Calculations with PBEsol+U in Quantum ESPRESSO 7.5 have now been completed for 12 crystals that contain titanium, and the table presents the resulting density, mean nearest-neighbour distance and minimum direct gap. The mean atomic mass listed in the table is not a result of the calculations but follows directly from the chemical formula.

```
crystal,density (g/cm³),mean nearest-neighbour distance (Å),minimum direct gap (eV),mean atomic mass (u)
BaTiSe3 (P3m1),5.315,2.7071,1.0,84
PbTiO3 (cubic perovskite),8.299,2.1271,2.0,61
BaTiO3 (P3m1),5.664,2.1159,2.3,47
PbTiO3 (R3m),8.168,2.0160,2.4,61
PbTiO3 (Amm2),8.158,2.0076,2.4,61
TiSiO4 (I-4m2),3.820,1.8006,2.7,23
LaTi2TaO8 (I-4m2),5.749,1.8884,2.8,45
HfTiO4 (I-4m2),6.331,1.9829,2.9,48
ZrTiO4 (I-4m2),4.381,1.9838,2.9,34
CaTiO3 (R3m),3.909,1.9939,3.2,27
TiO2 (Fd-3m),1.824,1.8072,3.5,27
Zr3TiO8 (P-43m),5.793,1.9974,3.6,37
```

The values of minimum direct gap are bounded by those of Zr3TiO8 and BaTiSe3, at 3.6 eV and 1.0 eV respectively. The table shows a tendency for the minimum direct gap to decrease as the mean atomic mass increases, though not without exceptions. The comparison of Zr3TiO8 with TiSiO4 runs against this tendency. Although the mean atomic mass of Zr3TiO8 is higher, at 37 u compared with 23 u, its minimum direct gap of 3.6 eV is larger than the 2.7 eV of TiSiO4.